# Values of gap between filled and empty levels and substitution energy for tellurium-doped crystals that contain oxygen

The table below holds the gap between filled and empty levels and substitution energy of 16 tellurium-doped crystals that contain oxygen. All values were calculated with PBEsol in the unnamed code.

```
crystal    crystal structure                      defect  gap between filled and empty levels (eV)  substitution energy (eV)
BaScIO2                 Cmcm  Te-doped, cell of 30 atoms                                      0.02                      2.38
SbO2                    C2/c  Te-doped, cell of 36 atoms                                      0.00                      2.27
MgO2                    Pa-3  Te-doped, cell of 48 atoms                                      0.05                      8.13
KClO3                 P2_1/m  Te-doped, cell of 40 atoms                                      0.57                     -0.88
ThSeO                 P4/nmm  Te-doped, cell of 24 atoms                                      0.49                      1.19
HfO2                P4_2/nmc  Te-doped, cell of 48 atoms                                      3.50                      8.22
Sr2CrClO4               Pbcm  Te-doped, cell of 32 atoms                                      0.00                      2.78
In2Si2O7                C2/m  Te-doped, cell of 55 atoms                                      0.00                      4.05
Bi2SeO2               I4/mmm  Te-doped, cell of 25 atoms                                      0.30                      0.51
BiFeO3                   R3c  Te-doped, cell of 30 atoms                                      0.00                      1.59
NiO                     R-3m  Te-doped, cell of 28 atoms                                      0.00                      3.14
ZrO2                P4_2/nmc  Te-doped, cell of 24 atoms                                      3.20                      8.05
K3NaSe2O8              P-3m1  Te-doped, cell of 42 atoms                                      3.28                      0.42
GeO2                  rutile  Te-doped, cell of 24 atoms                                      0.61                      4.11
SnO2                    Pa-3  Te-doped, cell of 24 atoms                                      1.56                      2.55
Cu2O                   Pn-3m  Te-doped, cell of 24 atoms                                      0.00                      0.87
```

No clear relation between gap between filled and empty levels and substitution energy emerges from the table.